# Calculated density of states near the Fermi level, Fermi velocity and maximum atomic spin moment of crystals of three elements

The table lists the density of states near the Fermi level, Fermi velocity and maximum atomic spin moment of 10 crystals of three elements. All values were calculated with r2SCAN in VASP. These calculations start from structures relaxed beforehand with PBEsol.

```
crystal     structure  DOS within 0.2 eV of the Fermi level (states/eV per atom)  mean Fermi velocity (×10⁵ m/s)  max. spin moment of an atom (μB)
Co2WSi        Heusler                                                       0.37                           3.672                               1.5
Mn2PCl           R-3m                                                       0.57                           3.230                               3.3
Mn2AlAu          Pmmm                                                       0.60                           3.853                               3.6
MnNiSe2          R-3m                                                       0.76                           4.058                               4.2
CoCuPt           P3m1                                                       0.80                           4.121                               2.0
GaCoCu2       Heusler                                                       0.87                           3.012                               1.4
FeCoNi           P3m1                                                       0.97                           2.998                               2.8
ErAgSn   half-Heusler                                                       2.57                           0.500                               2.8
LiTbPb   half-Heusler                                                       2.60                           0.487                               5.7
TmNiSb   half-Heusler                                                       2.83                           0.477                               1.7
```

- The smallest maximum atomic spin moment belongs to GaCoCu2 (1.4 μB). The largest belongs to LiTbPb (5.7 μB).
- The maximum atomic spin moment and the Fermi velocity appear unrelated in this table.
- A mean maximum atomic spin moment of 1.9 μB holds for the 4 crystals that contain cobalt. The other crystals have a mean maximum atomic spin moment of 3.5 μB.